For 6 crystals that contain palladium, I calculated the densities of states near the Fermi level with PW91 in Quantum ESPRESSO, and the results are in the table below. All structures had been relaxed beforehand with PBE. The average atomic mass column needs no calculation beyond the formula itself.

```
crystal	DOS within 0.2 eV of the Fermi level (states/eV per atom)	mean atomic mass (u)
HfPd5 (F-43m)	0.7	118.43
PdBi (NiAs type)	0.5	157.70
ZrPd5 (F-43m)	0.7	103.89
HfPdO3 (R-3)	1.1	66.58
V6PdPt (P4/mmm)	1.3	75.89
PdPtTe2 (R3m)	0.5	139.18
```

Where the density of states near the Fermi level is higher, the mean atomic mass tends to be lower. Compare V6PdPt with HfPdO3. The density of states near the Fermi level of V6PdPt is higher (1.3 states/eV per atom against 1.1 states/eV per atom), and still its mean atomic mass of 75.89 u is higher than that of HfPdO3, which is 66.58 u.